The table below gives the maximum atomic spin moment and density of states near the Fermi level of 8 point defects in crystals that contain chromium, which I calculated with PBE in GPAW.

\begin{tabular}{lrrrr}
\hline
crystal & crystal structure & defect & max. spin moment of an atom (μB) & DOS within 0.4 eV of the Fermi level (states/eV per atom) \\
\hline
CrAlMo & I4mm & Mo vacancy, cell of 26 atoms & 0.0 & 0.81 \\
Cr2AlC & P6\_3/mmc & 25\% Ni & 1.1 & 0.64 \\
TiCrCN & R3m & C vacancy, cell of 27 atoms & 1.9 & 0.58 \\
CrTe & rock salt & Fe-doped, cell of 32 atoms & 3.4 & 0.55 \\
CrTeC & Pmn2\_1 & 25\% N & 2.5 & 0.43 \\
NaCrN2 & I-42d & Na vacancy, cell of 31 atoms & 0.7 & 0.42 \\
Cr2Se3 & R-3 & Se interstitial, cell of 31 atoms & 2.9 & 0.30 \\
MnCrTl2Cl6 & P4/mmm & 16.7\% O & 4.2 & 0.25 \\
\hline
\end{tabular}

Crystals with a larger maximum atomic spin moment mostly have a lower density of states near the Fermi level. The C vacancy in TiCrCN and the Na vacancy in NaCrN2 go against this: the C vacancy in TiCrCN has the larger maximum atomic spin moment of the two (1.9 μB against 0.7 μB), yet its density of states near the Fermi level is higher (0.58 states/eV per atom against 0.42 states/eV per atom).